**Crystals of four elements: volume per atom, density and formation energy**

The values in the table are computed ones: the volume per atom, density and formation energy of 14 crystals of four elements, from PBEsol runs in Quantum ESPRESSO. We list the mean atomic mass as well, but it is fixed by the formula and not computed in these runs.

```
crystal	structure	volume per atom (Å³)	density (g/cm³)	formation energy (eV/atom)	mean atomic mass (u)
CaZr2PbO6	P4/mmm	14.0	6.3	-2.86	52.6
Sr2ScBiO6	R-3	13.7	6.4	-2.50	52.5
Mg3ZnCd2O6	Pm	13.2	4.8	-1.88	38.3
YSc4AlN6	Cm	11.3	4.6	-1.81	31.6
Mg2ZnCd5O8	Cm	14.4	5.8	-1.47	50.3
LiAgCO3	Cc	11.1	4.4	-1.34	29.1
MgZnSi2N4	Pc	10.5	4.0	-1.12	25.2
Mg2HfGeSe6	R3	23.1	5.6	-0.85	77.4
CsRbAg4I6	Amm2	37.8	5.2	-0.81	117.6
HfTi3WC5	R3m	10.4	9.0	-0.76	56.6
ZrPt4MoSi6	Pm	15.2	10.3	-0.72	94.7
Ni6Cu2AuSn3	P-3m1	13.3	10.7	-0.15	86.0
AlIn4BP6	P3m1	22.2	4.3	-0.07	56.9
SrTiZnNi2	Amm2	17.7	6.0	0.01	63.7
```

If you compare two crystals from the table, the one with the higher mean atomic mass usually also has the larger volume per atom. An example that breaks the trend is HfTi3WC5, which has a higher mean atomic mass than Mg3ZnCd2O6 (56.6 u and 38.3 u) but a volume per atom that is smaller (10.4 Å³ and 13.2 Å³). Sorted from the largest volume per atom to the smallest volume per atom, the list starts with CsRbAg4I6 at 37.8 Å³ and ends with HfTi3WC5 at 10.4 Å³. HfTi3WC5 and AlIn4BP6 have almost the same mean atomic mass, 56.6 u and 56.9 u, but their volume per atom differs clearly, 10.4 Å³ against 22.2 Å³.